### The formation energies of crystals that contain arsenic

We calculate the formation energies of 12 crystals that contain arsenic with LDA in GPAW 26.7.0, and the following table reports the results. The column of mean atomic masses follows from the formulas and owes nothing to the calculations.

| crystal | formation energy (eV/atom) | mean atomic mass (u) |
|---|---|---|
| AlIn2Sb2As (I-4m2) | -0.14 | 95.84 |
| Al2InSbAs4 (Pm) | -0.14 | 73.78 |
| Ga2SbAs (R3m) | -0.20 | 84.03 |
| CsCd4As3 (P4/mmm) | -0.23 | 100.91 |
| GaInAsP (R3m) | -0.27 | 72.61 |
| PtAs2 (C2/c) | -0.33 | 114.97 |
| Al2InAs3 (I-4m2) | -0.37 | 65.59 |
| AlGa3As2P2 (Pm) | -0.38 | 55.99 |
| Li2NiAs2 (Cmcm) | -0.48 | 44.48 |
| Al6As5P (P3m1) | -0.49 | 47.29 |
| ZrAs2 (Pnma) | -0.95 | 80.36 |
| Hf2Ru2AsP (P-6) | -0.98 | 110.84 |

The mean atomic mass does not follow the formation energy in any evident way here. The mean formation energy is -0.16 eV/atom among the 3 crystals that contain antimony and -0.50 eV/atom among the others. Whether every crystal considered here can be made lies beyond what such calculations show. A few exist only on paper.